**Exercise: comparing band gaps across crystals of space group Amm2**

Using PW91 as implemented in ABINIT, the band gaps were calculated for 6 crystals of space group Amm2. The results are shown below. These calculations start from structures that had already been relaxed with PBE. No calculation is needed for the mean atomic mass, which is determined by the formula alone.

| crystal | mean atomic mass (u) | band gap (eV) |
|---|---|---|
| Al3GaSbAs2P | 56.7 | 0.64 |
| SiC7 | 14.0 | 1.77 |
| Ta3CN2 | 97.1 | 0.00 |
| Al3GaSb3P | 68.4 | 0.20 |
| TiWSi4 | 57.3 | 0.00 |
| Al3GaAs3P | 50.8 | 1.21 |

If we order the crystals by band gap, the mean atomic mass mostly falls along the list. Not every pair follows this. Although Al3GaSb3P has a larger band gap than TiWSi4 (0.20 eV against 0.00 eV), its mean atomic mass is higher (68.4 u against 57.3 u). As a rule, PW91 underestimates band gaps compared with measurement.